Here we look at 9 crystals of space group C222. Their formation energy and Debye temperature, given in the table, come from calculations with PET-OMAD-S carried out in UPET 0.3.1.

| crystal | formation energy (eV/atom) | elastic Debye temperature (K) |
|---|---|---|
| AuPdSn8 | -0.21 | 135.57 |
| AlGa2In3As6 | -0.26 | 266.25 |
| AlGa2In3P6 | -0.31 | 333.84 |
| Zn3CdP8 | -0.15 | 353.62 |
| SrCa3Si8 | -0.43 | 439.62 |
| HfNb2Si6 | -0.63 | 545.56 |
| TiNb2Si6 | -0.66 | 628.03 |
| ZrTiV2Si8 | -0.57 | 658.21 |
| TiV2Si6 | -0.61 | 724.09 |

The formation energy and the Debye temperature tend to move in opposite directions: where the formation energy is higher, the Debye temperature is usually lower. Zn3CdP8 and AlGa2In3As6 go against this tendency. Zn3CdP8 has the higher formation energy (-0.15 eV/atom against -0.26 eV/atom), yet its Debye temperature is higher: 353.62 K against 266.25 K. Once more the tendency fails for ZrTiV2Si8 and HfNb2Si6. Of the two, ZrTiV2Si8 shows the higher formation energy, -0.57 eV/atom against -0.63 eV/atom, but ZrTiV2Si8's Debye temperature of 658.21 K is higher than the value of 545.56 K obtained for HfNb2Si6. For the 5 crystals that contain silicon, the Debye temperature averages 599.10 K, whereas the remaining crystals have a mean of 272.32 K. The Debye temperature ranges from 135.57 K for AuPdSn8 up to 724.09 K for TiV2Si6.